## A survey of crystals that contain hydrogen: computed volume per atom and band gap

The following table reports calculated values of the volume per atom and band gap for 8 crystals that contain hydrogen, obtained at the PBE0 level in the unnamed code. Mean atomic masses are included for reference and follow from the formulas rather than from any calculation.

```
crystal,structure,mean atomic mass (u),volume per atom (Å³),band gap (eV)
MgH2,rutile,9,10.07,5.56
H4NF,P6_3mc,6,10.14,8.59
LiHS,Ama2,13,15.70,5.39
NaH,P6_3/mmc,12,16.34,4.96
NaH,zinc blende,12,17.51,5.34
BaHCl,P4/nmm,58,23.32,5.11
RbH,rock salt,43,27.50,4.63
CsH,rock salt,67,32.40,3.97
```

Of the crystals in the table, CsH has the largest volume per atom, at 32.40 Å³, while MgH2 has the smallest, at 10.07 Å³. On the whole, the volume per atom and the band gap move in opposite directions: where the volume per atom is larger, the band gap is usually smaller.

One pair that goes against it is H4NF and MgH2. Although H4NF has the larger volume per atom, 10.14 Å³ compared with 10.07 Å³, its band gap of 8.59 eV is larger than the 5.56 eV of MgH2. With almost matching volumes per atom of 10.07 Å³ and 10.14 Å³, MgH2 and H4NF nonetheless differ distinctly in band gap (5.56 eV versus 8.59 eV).